# Calculated degree of spin polarisation near the Fermi level, maximum atomic spin moment and density of states near the Fermi level for crystals that contain cobalt

The rows hold 19 crystals that contain cobalt. Their degree of spin polarisation near the Fermi level, maximum atomic spin moment and density of states near the Fermi level are calculated values, obtained with optB88-vdW in SIESTA 5.4.2. The geometries come from an earlier relaxation with PBE. Mean atomic masses follow from the formulas. They are not results of the calculations.

| crystal | structure | mean atomic mass (u) | degree of spin polarisation (%) | max. spin moment of an atom (μB) | DOS within 0.2 eV of the Fermi level (states/eV per atom) |
|---|---|---|---|---|---|
| Co2Ni2PdPt3 | Pmm2 | 116 | 67.36 | 1.871 | 1.46 |
| MnCo2Ni | P4mm | 58 | 4.99 | 1.657 | 1.44 |
| CoIr | Pm | 126 | 10.92 | 1.570 | 1.38 |
| Co3Ni4Ag | P2/m | 65 | 75.61 | 1.697 | 1.33 |
| MnCo2Pd | P4mm | 70 | 31.76 | 3.361 | 1.26 |
| AlCo2Ag | P-6m2 | 63 | 49.53 | 0.882 | 1.24 |
| MnCo2Pt | P4mm | 92 | 18.78 | 3.190 | 1.23 |
| Cr2GaCo | Heusler | 58 | 60.48 | 2.244 | 1.15 |
| Fe3CoNiPd | P4mm | 65 | 73.42 | 2.936 | 1.11 |
| Co3Cu3Sn2 | R-3m | 76 | 61.62 | 1.565 | 1.09 |
| Co2CuAg | P-6m2 | 72 | 70.38 | 1.641 | 1.06 |
| Co2Cu3 | R-3m | 62 | 61.95 | 1.523 | 0.91 |
| Fe7Co | Cmmm | 56 | 19.25 | 2.474 | 0.91 |
| CoCu | P4/nmm | 61 | 62.95 | 1.510 | 0.87 |
| TiCo2Ag | P-6m2 | 68 | 5.79 | 0.537 | 0.86 |
| Sc2CoMoO6 | C2/m | 34 | 15.42 | 1.851 | 0.60 |
| Sr2CoIrO6 | I4/m | 52 | 39.11 | 2.730 | 0.56 |
| Mn3CoNiPd | P4mm | 65 | 4.72 | 3.814 | 0.53 |
| Sc2CoRuO6 | C2/m | 35 | 90.38 | 1.351 | 0.42 |

Mn3CoNiPd has the largest maximum atomic spin moment in the table, 3.814 μB. TiCo2Ag has the smallest maximum atomic spin moment, 0.537 μB. The degree of spin polarisation near the Fermi level does not follow the maximum atomic spin moment in any clear way. Going down a group gives MnCo2Ni 1.657 μB, MnCo2Pd 3.361 μB, MnCo2Pt 3.190 μB. The maximum atomic spin moment does not keep to one direction. The 4 crystals that contain manganese have a mean maximum atomic spin moment of 3.006 μB. The others average 1.759 μB.